Using VASP with PBE+D3(BJ), we calculated the band gap, Young's modulus and Poisson's ratio of 10 crystals that contain selenium, and the results are collected in the table. Only the formula is needed for the mean atomic mass, so it is not a result of the calculations.

```
crystal,structure,band gap (eV),Young's modulus (GPa),Poisson's ratio,mean atomic mass (u)
HfSnSe2S2,P2/m,0.000,49.90,0.2661,86.5
Sb4Te3Se3,P2/m,0.000,61.57,0.2370,110.7
Al2SeS,P2_1/m,1.488,34.79,0.2363,41.2
Sb4Te2Se3S,Pm,0.171,58.55,0.2358,101.1
Sb2TeSeS,Pm,0.323,54.52,0.2345,96.4
TiTaSe4,P-6m2,0.000,83.41,0.2251,90.8
AsPTe2Se,R3m,0.281,75.13,0.2239,88.0
TiSe2,CdI2 type,0.000,75.82,0.2135,68.6
HfSeS,P2_1/m,0.537,64.48,0.2073,96.5
AsPSe3,C2/m,0.254,64.65,0.1845,68.6
```

- At 83.41 GPa, the Young's modulus of TiTaSe4 is the highest listed. Al2SeS sits at the other end with 34.79 GPa.
- Young's modulus and Poisson's ratio tend to move in opposite directions here: where the Young's modulus is higher, the Poisson's ratio is usually lower.
- Consider TiTaSe4 and HfSeS. Although the Young's modulus of TiTaSe4 is higher (83.41 GPa against 64.48 GPa), its Poisson's ratio is higher: 0.2251 against 0.2073.
- Also against the trend: Sb4Te3Se3 has a higher Young's modulus than Sb2TeSeS (61.57 GPa vs. 54.52 GPa) but a higher Poisson's ratio (0.2370 vs. 0.2345).
- Crystals that contain sulfur, 5 in all, reach a mean Young's modulus of 52.45 GPa. The remaining ones come to 72.12 GPa.

Some of these crystals exist only on paper. Calculations of this kind cannot show whether all of them can be made.